Table of quasiparticle mass enhancement and maximum instantaneous d-shell moment for crystals that contain tellurium

For 10 crystals that contain tellurium the calculated quasiparticle mass enhancement and maximum instantaneous d-shell moment are given below. The calculations used PBEsol+DMFT and were run in w2dynamics. Structural relaxation was done beforehand with r2SCAN+D3(BJ). DMFT describes the paramagnet at 600 K.

| crystal | mass enhancement | max. instantaneous moment of a d shell (μB) |
|---|---|---|
| Hf2VTe2S4 (C2/m) | 2.955 | 2.28 |
| Hf2NbTe6 (P-31m) | 1.177 | 1.79 |
| HfNb2Te6 (P-31m) | 1.155 | 1.78 |
| NbTe2 (CdI2 type) | 1.153 | 1.77 |
| TiTe3 (P2_1/m) | 1.069 | 1.58 |
| Ti4Te5S3 (Cm) | 1.137 | 1.55 |
| ZrTiTe4 (P2/m) | 1.097 | 1.54 |
| Hf3TiTe8 (R-3m) | 1.093 | 1.53 |
| TiTeSe (P2_1/m) | 1.128 | 1.51 |
| PdTe2 (CdI2 type) | 1.019 | 0.81 |

- Hf2VTe2S4 has the largest maximum instantaneous d-shell moment here, at 2.28 μB, and PdTe2 the smallest, at 0.81 μB.
- Broadly, a larger quasiparticle mass enhancement comes with a larger maximum instantaneous d-shell moment in this table, although the pattern is not strict.
- For TiTeSe and TiTe3 the order is different: TiTeSe has the larger quasiparticle mass enhancement (1.128 versus 1.069), while its maximum instantaneous d-shell moment (1.51 μB) is smaller than that of TiTe3 (1.58 μB).
- Taking the 4 crystals that contain hafnium separately, their mean maximum instantaneous d-shell moment comes to 1.84 μB, while the others average 1.46 μB.